Crystals with the zinc-blende structure: calculated mean nearest-neighbour distance and band gap

Using rVV10 as implemented in VASP, we computed the mean nearest-neighbour distance and band gap of 13 crystals with the zinc-blende structure. The table below summarizes these values. The mean atomic mass in the table is not a calculated result, but follows directly from the chemical formula.

```
crystal  mean atomic mass (u)  mean nearest-neighbour distance (Å)  band gap (eV)
BN                       12.4                                 1.57           4.66
AlN                      20.5                                 1.91           3.44
MgS                      28.2                                 2.46           3.23
ZnN                      39.7                                 2.00           0.00
GaN                      41.9                                 1.98           1.30
ZnS                      48.7                                 2.36           1.77
AlAs                     51.0                                 2.50           1.50
InN                      64.4                                 2.20           0.00
SnO                      67.4                                 2.38           0.00
CdS                      72.2                                 2.58           0.77
GaAs                     72.3                                 2.51           0.00
PtSi                    111.6                                 2.37           0.00
HgS                     116.3                                 2.61           0.00
```

Of all the entries, HgS reaches the largest mean nearest-neighbour distance, 2.61 Å, whereas BN shows the smallest, 1.57 Å. There is a broad tendency for the mean atomic mass to be higher in crystals whose mean nearest-neighbour distance is larger.

An exception is MgS: its mean nearest-neighbour distance is larger than that of InN (2.46 Å against 2.20 Å), yet its mean atomic mass is lower (28.2 u against 64.4 u). In the series BN 1.57 Å, AlN 1.91 Å, GaN 1.98 Å, InN 2.20 Å, where one element is replaced by the next one down its group, the mean nearest-neighbour distance rises at each step. CdS and HgS have nearly the same mean nearest-neighbour distance (2.58 Å and 2.61 Å), but their mean atomic mass differs clearly, at 72.2 u and 116.3 u.